Here we collect calculated bulk modulus, shear modulus and longitudinal speed of sound for 7 crystals that contain tellurium. The calculations used PET-OMat-S and were run in UPET 0.3.1.

| crystal | bulk modulus (GPa) | shear modulus (GPa) | longitudinal speed of sound (km/s) |
|---|---|---|---|
| Zr2TeSe (Amm2) | 95.84 | 57.4 | 4.9 |
| W2TeS6O3 (Cmmm) | 71.99 | 43.9 | 5.5 |
| In2Cu2TeS3 (C2) | 57.34 | 22.9 | 4.2 |
| MgZn4Te2Se3 (R3m) | 46.88 | 20.6 | 3.9 |
| Au2GeTe3 (Imm2) | 46.72 | 12.1 | 2.9 |
| Zn5Te4Se (R3m) | 44.72 | 20.9 | 3.7 |
| Cd2Hg2Te3Se (P3m1) | 35.05 | 13.0 | 2.9 |

The longitudinal speed of sound and the shear modulus tend to go together in this table: a higher longitudinal speed of sound usually comes with a higher shear modulus. Compare W2TeS6O3 with Zr2TeSe. Although W2TeS6O3 has the higher longitudinal speed of sound (5.5 km/s versus 4.9 km/s), its shear modulus of 43.9 GPa is lower than the 57.4 GPa of Zr2TeSe.